Calculated effective hole mass and band gap of crystals of four elements

This table gives the effective hole mass and band gap of 7 crystals of four elements, as obtained from optB88-vdW calculations carried out in VASP. The geometries entering these calculations come from a prior relaxation with rev-vdW-DF2.

| crystal | structure | hole mass (mₑ) | band gap (eV) |
|---|---|---|---|
| GeBi3SbS7 | P3m1 | 0.43 | 0.581 |
| GePbI2Br2 | R-3m | 1.30 | 1.343 |
| CdSnP2S6 | R-3 | 1.12 | 1.407 |
| GeBi3SbTe7 | P3m1 | 0.07 | 0.337 |
| HfSnSeS3 | P3m1 | 0.32 | 0.491 |
| GePbI2Cl2 | R-3m | 1.59 | 1.221 |
| GeSnPb2S4 | Pm | 0.57 | 0.784 |

Looking down the table, one sees that the band gap mostly follows the effective hole mass: crystals with a larger effective hole mass usually have a larger band gap. GePbI2Cl2 is an exception to this trend: its effective hole mass is larger than that of CdSnP2S6 (1.59 mₑ against 1.12 mₑ), yet its band gap is smaller (1.221 eV against 1.407 eV).